# Status of the Poisson's ratio and c-axis product of resistivity and mean free path calculations for crystals that contain aluminium

The table below lists the Poisson's ratio and c-axis product of resistivity and mean free path I have calculated so far for 11 crystals that contain aluminium, using r2SCAN in the unnamed plane-wave code.

```
crystal  structure  Poisson's ratio  c-axis product of resistivity and mean free path (×10⁻¹⁶ Ω m²)
NbAlC2       P-6m2            0.255                                                           53.89
Al3CuIr       P3m1            0.254                                                           28.23
Al3CuPt       P3m1            0.256                                                           20.42
Al2AsP        R-3m            0.270                                                           19.56
TiAl2Rh      P-6m2            0.264                                                           16.08
Al3CuAg       P3m1            0.331                                                           15.04
TaAl2Rh     P4/mmm            0.311                                                           14.93
AlCuAg2       P3m1            0.357                                                           12.69
TiAlCu        I4mm            0.277                                                           10.04
AlCuAg        P3m1            0.352                                                            9.20
AlCuPt        P3m1            0.345                                                            7.86
```

AlCuAg2 comes out with the highest Poisson's ratio in the table, 0.357, while the lowest Poisson's ratio, 0.254, belongs to Al3CuIr. As far as I can see, the Poisson's ratio tends to run against the c-axis product of resistivity and mean free path: where the c-axis product of resistivity and mean free path is larger, the Poisson's ratio is usually lower. The trend fails for Al3CuAg and TiAlCu. Al3CuAg leads in c-axis product of resistivity and mean free path, 15.04 ×10⁻¹⁶ Ω m² to 10.04 ×10⁻¹⁶ Ω m², and yet its Poisson's ratio of 0.331 is higher than the 0.277 of TiAlCu. The 3 crystals that contain silver have a mean Poisson's ratio of 0.347, while the others average 0.279.